The maximum shift of a host atom and outward shift of the neighbours of 14 tin vacancies in crystals that contain tin were calculated with r2SCAN. The program was VASP. The results are in the table.

| crystal | crystal structure | defect | max. shift of a host atom (Å) | mean outward shift of neighbours (Å) |
|---|---|---|---|---|
| PtSn | NiAs type | Sn vacancy, cell of 31 atoms | 0.08 | 0.1 |
| Ge3SnSe3S | R3m | Sn vacancy, cell of 31 atoms | 0.74 | 0.0 |
| Si3Ge4Sn | P-43m | Sn vacancy, cell of 31 atoms | 0.26 | −0.3 |
| Si5Sn | P2_1/m | Sn vacancy, cell of 23 atoms | 0.52 | −0.4 |
| SrInSn | P6_3/mmc | Sn vacancy, cell of 35 atoms | 0.54 | −0.4 |
| SnAs | rock salt | Sn vacancy, cell of 31 atoms | 0.08 | 0.1 |
| BeCdSn2As4 | I-42m | Sn vacancy, cell of 31 atoms | 0.21 | −0.2 |
| HfPdSn | half-Heusler | Sn vacancy, cell of 23 atoms | 0.02 | 0.0 |
| Zr3Sn | Pm-3n | Sn vacancy, cell of 31 atoms | 0.02 | 0.0 |
| PtSn2 | fluorite | Sn vacancy, cell of 23 atoms | 0.15 | 0.1 |
| Si4GeSn | C222_1 | Sn vacancy, cell of 23 atoms | 0.22 | −0.1 |
| Si5Sn3 | P3m1 | Sn vacancy (next to 4 Sn), cell of 31 atoms | 0.55 | −0.5 |
| Si2GeSnC2 | I-4m2 | Sn vacancy, cell of 29 atoms | 0.16 | 0.2 |
| ZrSn2S6 | – | Sn vacancy, sheet, cell of 26 atoms | 2.04 | −0.3 |

The maximum shift of a host atom and the outward shift of the neighbours mostly move in opposite ways. A crystal with a larger maximum shift of a host atom usually has a smaller outward shift of the neighbours. The Sn vacancy in Si2GeSnC2 has a larger maximum shift of a host atom than the Sn vacancy in HfPdSn (0.16 Å against 0.02 Å). Yet its outward shift of the neighbours is larger: 0.2 Å against 0.0 Å.